## Fermi velocities of crystals that contain platinum

This table holds calculated Fermi velocities for 9 crystals that contain platinum. The method is PBE, and the program is CP2K 2026.2. The crystal structures were relaxed beforehand with r2SCAN, a different method from the one used here. Mean atomic mass is given for reference. It is determined by the formula, not computed.

| crystal | structure | mean atomic mass (u) | mean Fermi velocity (×10⁵ m/s) |
|---|---|---|---|
| AlCu2Pt | Heusler | 87.3 | 10.22 |
| TiTaZnPt | P4mm | 122.3 | 3.53 |
| TiZnPt2 | Heusler | 125.9 | 4.47 |
| ZrTaZnPt | P4mm | 133.2 | 3.79 |
| HfTaZnPt | P4mm | 155.0 | 3.79 |
| AgPt3 | Cu3Au type | 173.3 | 4.16 |
| InPt3 | Cu3Au type | 175.0 | 3.81 |
| Pt3Sn | Cu3Au type | 176.0 | 3.14 |
| PtBi2 | CdI2 type | 204.3 | 8.41 |

Between the Fermi velocity and the mean atomic mass there is no clear pattern here. The Fermi velocity ranges from 3.14 ×10⁵ m/s for Pt3Sn up to 10.22 ×10⁵ m/s for AlCu2Pt.